The table summarizes the density of states near the Fermi level, substitution energy and distance to the site's neighbours computed for 7 germanium-doped crystals, using the r2SCAN method as implemented in the unnamed plane-wave code.

```
crystal,crystal structure,defect,DOS within 0.4 eV of the Fermi level (states/eV per atom),substitution energy (eV),mean distance to neighbours (Å)
Al,fcc,"Ge-doped, cell of 36 atoms",0.36,0.6,2.8413
Pd5SnP,P4/mmm,"Ge-doped, cell of 28 atoms",0.39,0.7,2.8036
Al3Cu2,P-3m1,"Ge-doped, +1.6% biaxial strain in the (0001) plane, cell of 45 atoms",0.27,1.0,2.7820
Al5Mo,P6_322,"Ge-doped, cell of 36 atoms",0.19,0.7,2.7805
Fe,fcc,"Ge-doped, cell of 27 atoms",0.82,-0.4,2.5713
AlRu,CsCl type,"Ge-doped, cell of 32 atoms",0.67,0.5,2.5541
RuO2,P4_2/mnm,"Ge-doped, cell of 24 atoms",0.58,-1.3,1.9137
```

The upper end of the density of states near the Fermi level range is occupied by Ge-doped Fe (0.82 states/eV per atom) and the lower end by Ge-doped Al5Mo (0.19 states/eV per atom). As a general tendency, crystals whose substitution energy is higher have a lower density of states near the Fermi level. One counterexample is found in Ge-doped Pd5SnP, whose substitution energy is higher than that of Ge-doped Al (0.7 eV against 0.6 eV) while its density of states near the Fermi level is higher (0.39 states/eV per atom against 0.36 states/eV per atom). For the 4 crystals that contain aluminium, the density of states near the Fermi level averages 0.37 states/eV per atom, against 0.60 states/eV per atom for all other entries.

Neutral defects are considered, with energies referenced to the pure elements as the source and sink of atoms.